# C-axis product of resistivity and mean free path and elastic constant C44 of crystals that contain niobium

Below are c-axis product of resistivity and mean free path and elastic constant C44 for 18 crystals that contain niobium. All numbers come from PBEsol calculations run in the unnamed code.

| crystal | structure | c-axis product of resistivity and mean free path (×10⁻¹⁶ Ω m²) | C44 (GPa) |
|---|---|---|---|
| TiNbC | R3m | 8.24 | 10.88 |
| NbAlCO | P3m1 | 27.04 | 40.28 |
| HfTaNbN3 | I4mm | 12.63 | 66.31 |
| TaNbW2 | P4/mmm | 6.61 | 72.12 |
| TaNb2Mo3 | P4/mmm | 7.21 | 73.08 |
| NbAlC2 | P-6m2 | 52.94 | 84.84 |
| Ti2NbRu3 | P4/mmm | 25.04 | 91.31 |
| Ta2NbVC2 | P3m1 | 32.95 | 94.54 |
| NbAlCuAg | P4mm | 22.88 | 103.55 |
| Ta2Nb2CN | P3m1 | 10.25 | 109.51 |
| NbW3 | P4/mmm | 8.87 | 115.68 |
| NbGaCo2 | P4/mmm | 9.03 | 121.92 |
| NbMo2 | CdI2 type | 6.51 | 124.37 |
| NbAlCoRh | P4mm | 9.13 | 126.80 |
| NbPtMo2 | P4/mmm | 5.02 | 129.59 |
| NbIr | P4/mmm | 6.04 | 147.58 |
| TaNbMoC3 | I4mm | 19.04 | 155.98 |
| ScNbC2 | R-3m | 27.88 | 179.67 |

Between TiNbC (10.88 GPa) and ScNbC2 (179.67 GPa) lies the whole spread of elastic constant C44 in this table. The elastic constant C44 and the c-axis product of resistivity and mean free path do not follow each other in any clear way here.